For 14 crystals that contain indium, the formation energies were calculated with PBEsol in Quantum ESPRESSO. The values are given below. Mean atomic masses are taken from the formulas, not from the calculations.

| crystal | structure | mean atomic mass (u) | formation energy (eV/atom) |
|---|---|---|---|
| In2SbAs | Ima2 | 106.6 | -0.11 |
| Y2Sc4InN7 | I4mm | 40.8 | -1.66 |
| Al2In3As2P3 | Cm | 64.1 | -0.32 |
| InPt2Ir | P4/mmm | 174.3 | -0.17 |
| AlGaIn2As4 | I-4 | 78.3 | -0.28 |
| GaIn4As5 | R3m | 90.4 | -0.20 |
| Ga2In4As5N | C2 | 82.3 | -0.13 |
| KInSeO | Pmm2 | 62.2 | -1.07 |
| YScIn2N4 | P4mm | 52.4 | -0.89 |
| AlGa3In2N6 | P3m1 | 45.8 | -0.50 |
| In4Cu | Ccce | 104.6 | 0.01 |
| Ga4InSbP4 | R3m | 63.9 | -0.25 |
| BaIn2P2 | P6_3/mmc | 85.8 | -0.60 |
| Sc4InBN6 | Cm | 32.5 | -1.23 |

Crystals with a higher mean atomic mass mostly have a higher formation energy as well. BaIn2P2 and Ga4InSbP4 run against this. BaIn2P2 has the higher mean atomic mass (85.8 u against 63.9 u), but its formation energy, -0.60 eV/atom, is lower than the -0.25 eV/atom of Ga4InSbP4. Mean formation energy: -1.26 eV/atom for the 3 crystals that contain scandium, -0.33 eV/atom for all others.